Antimony-doped crystals that contain tin and their substitution energy and change in volume per atom

We look at the substitution energy and change in volume per atom of 14 antimony-doped crystals that contain tin. The numbers are calculated, not measured. The method is PET-OMAD-S, and the program is UPET 0.3.1.

```json
[
  {"crystal": "SnSiO4", "crystal structure": "Cmmm", "defect": "Sb-doped, cell of 24 atoms", "substitution energy (eV)": 2.052, "change in volume (%)": 0.3},
  {"crystal": "Si3Ge3Sn2", "crystal structure": "Cm", "defect": "Sb-doped, cell of 32 atoms", "substitution energy (eV)": 0.495, "change in volume (%)": 1.8},
  {"crystal": "SiSn", "crystal structure": "R-3m", "defect": "Sb-doped, cell of 28 atoms", "substitution energy (eV)": 0.115, "change in volume (%)": 2.8},
  {"crystal": "GeSn", "crystal structure": "wurtzite", "defect": "Sb-doped, cell of 36 atoms", "substitution energy (eV)": 0.073, "change in volume (%)": 1.5},
  {"crystal": "Ge4SnC", "crystal structure": "P3m1", "defect": "Sb-doped, cell of 24 atoms", "substitution energy (eV)": 0.185, "change in volume (%)": 0.8},
  {"crystal": "Au5Sn", "crystal structure": "R32", "defect": "Sb-doped, cell of 24 atoms", "substitution energy (eV)": 0.499, "change in volume (%)": 0.4},
  {"crystal": "Nb3Sn", "crystal structure": "Pm-3n", "defect": "Sb-doped, cell of 32 atoms", "substitution energy (eV)": -0.505, "change in volume (%)": -0.1},
  {"crystal": "CdSnS3", "crystal structure": "R32", "defect": "Sb-doped, cell of 40 atoms", "substitution energy (eV)": 0.650, "change in volume (%)": 1.2},
  {"crystal": "Si4Ge5Sn", "crystal structure": "R3m", "defect": "Sb-doped, cell of 30 atoms", "substitution energy (eV)": 0.679, "change in volume (%)": 2.4},
  {"crystal": "Si5Sn3", "crystal structure": "P1", "defect": "Sb-doped, cell of 32 atoms", "substitution energy (eV)": 0.260, "change in volume (%)": 2.2},
  {"crystal": "SnPbTeSe", "crystal structure": "R3m", "defect": "Sb-doped, cell of 28 atoms", "substitution energy (eV)": 0.843, "change in volume (%)": -0.6},
  {"crystal": "Si5Ge6Sn", "crystal structure": "Pmm2", "defect": "Sb-doped, cell of 24 atoms", "substitution energy (eV)": 0.657, "change in volume (%)": 2.2},
  {"crystal": "Si2GeSn", "crystal structure": "P3m1", "defect": "Sb-doped, cell of 32 atoms", "substitution energy (eV)": 0.311, "change in volume (%)": 0.3},
  {"crystal": "PtSn2", "crystal structure": "fluorite", "defect": "Sb-doped, cell of 24 atoms", "substitution energy (eV)": 0.349, "change in volume (%)": 0.5}
]
```

There is no clear tendency linking the substitution energy to the change in volume per atom here.

Two conventions apply. The defects are neutral. Their energies refer to exchange of atoms with the pure elements.